This table summarises the density of states near the Fermi level, lattice parameter a and formation energy of 7 crystals of space group P4mm that contain nitrogen. The values are not measured but were calculated with PBE in the unnamed plane-wave code. The column of mean atomic mass is obtained from the formula of each crystal rather than from the calculations.

```
crystal    mean atomic mass (u)  DOS within 0.2 eV of the Fermi level (states/eV per atom)  a (Å)  formation energy (eV/atom)
Ti2HgN2                   64.87                                                      0.516   3.90                       -0.82
V2CrWN2                   60.96                                                      0.502   2.91                       -0.67
Hf2CrWN2                 103.47                                                      0.457   3.16                       -1.07
Ta3Mo3N4                  88.67                                                      0.335   3.04                       -0.72
Nb2CrWN2                  74.94                                                      0.327   3.06                       -0.75
Ta2CrWN2                 104.29                                                      0.281   3.05                       -0.74
Hf3TiC2N2                 79.42                                                      0.248   3.22                       -1.33
```

The formation energy ranges from -1.33 eV/atom for Hf3TiC2N2 to -0.67 eV/atom for V2CrWN2. A higher formation energy is, for the most part, accompanied by a smaller lattice parameter a.

Ti2HgN2 departs from this trend. Its formation energy is higher than that of Hf2CrWN2 (-0.82 eV/atom against -1.07 eV/atom), yet its lattice parameter a is larger (3.90 Å against 3.16 Å). No regular progression of the formation energy is seen when a single element is replaced by heavier members of its group: V2CrWN2 -0.67 eV/atom, Nb2CrWN2 -0.75 eV/atom, Ta2CrWN2 -0.74 eV/atom.